The following table gathers the band gap and energy above the bulk of 11 sheets that contain selenium. All values come from calculations with rev-vdW-DF2, carried out in VASP 6.6.1.

```
crystal              form  band gap (eV)  energy above the bulk (J/m²)
Pb3SeC       single layer          0.000                          0.47
SnSb2Te2Se2  single layer          0.209                          0.41
ReMoSe4          2 layers          0.000                          0.40
TaMoSe2S2    single layer          0.000                          0.39
HfTiTe2Se2   single layer          0.000                          0.36
Zr4Te5Se3    single layer          0.000                          0.36
BiSbTeSe2    single layer          0.859                          0.36
BiSb3Te2Se4  single layer          0.850                          0.34
In3Se2S      single layer          1.553                          0.26
Ga2InTeSe2   single layer          1.096                          0.25
Ga3InSe4         2 layers          1.143                          0.25
```

We can see a general tendency here: where the energy above the bulk is higher, the band gap is mostly smaller. Looking closely, SnSb2Te2Se2 and HfTiTe2Se2 do not fit the pattern. The energy above the bulk is 0.41 J/m² for SnSb2Te2Se2 and 0.36 J/m² for HfTiTe2Se2, while the band gap is 0.209 eV for SnSb2Te2Se2 and 0.000 eV for HfTiTe2Se2, so the band gap of SnSb2Te2Se2 is larger. Splitting the table into the 3 crystals that contain indium and those that do not, we find mean values of the band gap of 1.264 eV and 0.240 eV respectively.